### Calculated formation energy, mean nearest-neighbour distance and density of crystals that contain carbon

For 19 crystals that contain carbon, the formation energy, mean nearest-neighbour distance and density were calculated in MACE 0.3.16 at the MACE-MPA-0 level and are listed below. Unlike the other columns, the mean atomic mass is taken from the formula rather than calculated.

```
crystal,structure,mean atomic mass (u),formation energy (eV/atom),mean nearest-neighbour distance (Å),density (g/cm³)
CO2,P3_121,14.67,-0.905,1.399,3.3
SiC,wurtzite,20.05,-0.269,1.901,3.1
Al8C4S3O,R3m,23.50,-0.715,1.993,2.6
Ca2CdC3N6,C2/m,26.05,-0.667,1.542,3.0
CeB5C,P4mm,29.45,-0.441,1.795,5.1
Si8GeSn2C5,P3m1,37.17,0.551,2.048,4.2
ScNbC2,R-3m,40.47,-0.639,2.268,5.6
NbCrC2,P-6m2,42.23,-0.005,2.118,7.0
Si5SnPbC5,Cm,43.87,0.316,1.979,4.8
Si2SnC,I-42d,46.72,0.329,2.117,4.5
TiNb4C2N3,P-6m2,48.55,-0.716,2.226,7.3
Si4Sn5C7,P3m1,49.37,0.799,2.048,5.6
NbC,zinc blende,52.46,0.012,2.095,6.2
MoC,P6_3/mmc,53.98,-0.060,2.191,8.7
Zr2SiC,Pmmn,55.64,-0.634,2.371,5.8
HfNbCN,R3m,74.35,-1.147,2.250,10.7
Zr3Ta4C7,R3m,77.25,-0.775,2.265,10.8
TiTaC,R3m,80.28,-0.617,2.137,9.9
Pb6C5,C2/m,118.48,1.555,2.479,10.6
```

Across these crystals, formation energy shows no clear dependence on mean atomic mass. TiNb4C2N3 and Si4Sn5C7 have nearly the same mean atomic mass (48.55 u and 49.37 u) but clearly different formation energies (−0.716 eV/atom and 0.799 eV/atom). At the top of the formation energy range sits Pb6C5 with 1.555 eV/atom. At the bottom is HfNbCN with −1.147 eV/atom. Averaged over the 4 crystals that contain tin, the formation energy is 0.499 eV/atom, against −0.402 eV/atom for the rest.